Below are 10 films with (110) faces. Their electron affinity, minimum direct gap and ionisation energy were computed at the HSE06 level with VASP 6.6.1. All crystal structures had been optimized with PBE before the calculations.

```
crystal         crystal structure                     film  electron affinity (eV)  minimum direct gap (eV)  ionisation energy (eV)
BaCaMg4N4(110)                  –  11 Å, Ca at the surface                   3.248                     0.64                    3.84
ScAuSn(110)          half-Heusler                    9.2 Å                   3.866                     0.18                    4.04
HgTe(110)             zinc blende                   14.1 Å                   4.582                     0.77                    5.35
ZnSe2(110)                   Pa-3                    9.0 Å                   3.993                     1.88                    5.81
HgSe(110)             zinc blende                   20.0 Å                   5.301                     0.51                    5.81
Mg3ZnO4(110)               P4/mmm                    8.5 Å                   2.091                     4.29                    6.00
K6BrCl5(110)                 P2/m                    7.9 Å                   1.737                     4.52                    6.26
CdSe(110)             zinc blende                    8.7 Å                   4.076                     2.23                    6.31
AlN(110)              zinc blende                    9.3 Å                   2.753                     4.08                    6.55
TiO2(110)                I4_1/amd                    6.7 Å                   3.907                     3.62                    7.51
```

Compare any two crystals in the table. In most cases, the one with the higher ionisation energy also has the larger minimum direct gap. An example against the trend is TiO2(110) compared with K6BrCl5(110). With 7.51 eV against 6.26 eV, TiO2(110) has the higher ionisation energy. Its minimum direct gap, however, is smaller: 3.62 eV against 4.52 eV. Compare K6BrCl5(110) and CdSe(110). Their ionisation energies are nearly equal, 6.26 eV and 6.31 eV. Their minimum direct gaps differ clearly, 4.52 eV against 2.23 eV.